For 7 crystals that contain arsenic we compute the formation energy, Debye temperature and elastic constant C11 with LAK in VASP. The table gives the values. We compute the mean atomic mass from the formula rather than from the simulations.

\begin{tabular}{lrrrr}
\hline
crystal & formation energy (eV/atom) & elastic Debye temperature (K) & C11 (GPa) & mean atomic mass (u) \\
\hline
K2Ca2BiAs (P4mm) & -0.820 & 189 & 47 & 73.71 \\
Mg3As2 (P-3m1) & -0.620 & 311 & 111 & 44.55 \\
AlInAs2 (P-4m2) & -0.501 & 318 & 122 & 72.91 \\
Al3Sb2As (P3m1) & -0.314 & 334 & 111 & 66.56 \\
GaAs (zinc blende) & -0.488 & 350 & 111 & 72.32 \\
Al2InAsP2 (P3m1) & -0.567 & 411 & 142 & 50.94 \\
Al3As2P (I-4m2) & -0.636 & 464 & 154 & 43.63 \\
\hline
\end{tabular}

The Debye temperature and the elastic constant C11 tend to move together: where the Debye temperature is higher, the elastic constant C11 is usually higher too. A comparison of GaAs and AlInAs2 runs against this tendency. GaAs has the higher Debye temperature of the two (350 K against 318 K), while its elastic constant C11 (111 GPa) is lower than that of AlInAs2 (122 GPa). Grouping the 4 crystals that contain aluminium gives a mean elastic constant C11 of 132 GPa. Outside this group the mean is 90 GPa.